# The distance to the site's neighbours and change in volume per atom of cobalt-doped crystals that contain oxygen as calculated

This table holds calculated distance to the site's neighbours and change in volume per atom for 12 cobalt-doped crystals that contain oxygen. I ran the calculations in VASP 6.6.1 at the PBEsol level.

| crystal | crystal structure | defect | mean distance to neighbours (Å) | change in volume (%) |
|---|---|---|---|---|
| BiFeO3 | R3c | Co-doped, cell of 30 atoms | 2.016 | -0.9 |
| InCuO2 | P6_3/mmc | Co-doped, cell of 32 atoms | 1.962 | -3.8 |
| Al2GaInO6 | Cm | Co-doped, cell of 30 atoms | 2.071 | 1.3 |
| InFe3O6 | R3 | Co-doped, cell of 40 atoms | 1.925 | -0.8 |
| ZnCdO2 | P3m1 | Co-doped, cell of 36 atoms | 1.949 | -0.2 |
| BaNiO3 | P6_3mc | Co-doped, cell of 30 atoms | 1.869 | -0.4 |
| BaSrNiMoO6 | F-43m | Co-doped, cell of 40 atoms | 2.029 | 0.2 |
| CrInO3 | R3c | Co-doped, cell of 40 atoms | 1.960 | -1.0 |
| ScAl3O6 | R3 | Co-doped, cell of 40 atoms | 1.956 | -1.7 |
| LiTaGeO5 | C2/c | Co-doped, cell of 32 atoms | 2.021 | -0.2 |
| ScIn2Cu3O6 | P-3m1 | Co-doped, cell of 36 atoms | 1.796 | 0.2 |
| LiNbO3 | C2/m | Co-doped, cell of 30 atoms | 2.124 | -3.6 |

I see no clear relation between the change in volume per atom and the distance to the site's neighbours in this table. In this table the largest change in volume per atom belongs to Co-doped Al2GaInO6, with 1.3 %, and the smallest change in volume per atom to Co-doped InCuO2, with -3.8 %.